### Crystals that contain aluminium and their band gaps

The band gaps of 10 crystals that contain aluminium were computed with G0W0@PBE in ABINIT 10.8.3. The table collects the results. Structural relaxation had been done with r2SCAN before these calculations. The mean atomic mass follows directly from the formula and was not calculated.

```
crystal   structure  mean atomic mass (u)  band gap (eV)
AlSb       wurtzite                 74.37           1.52
AlGa2As3       P3m1                 65.20           1.27
SrAlSnH        P3m1                 58.58           1.02
SrAlGeH        P3m1                 47.06           1.21
GaAlP2        P-4m2                 39.66           2.27
AlInBN3        P3m1                 32.44           1.98
YAlBN3         P3m1                 28.12           2.31
AlGaBN3        P3m1                 24.92           4.01
AlN       NiAs type                 20.49           6.26
AlN        P6_3/mmc                 20.49           4.77
```

AlN (NiAs type) has the largest band gap, at 6.26 eV, and SrAlSnH the smallest, at 1.02 eV. Crystals with a higher mean atomic mass mostly have a smaller band gap.

For AlSb and SrAlSnH the order is not as expected. AlSb has a higher mean atomic mass (74.37 u against 58.58 u) and a larger band gap (1.52 eV against 1.02 eV). For the 5 crystals that contain nitrogen, the mean band gap is 3.87 eV, against 1.46 eV for the rest.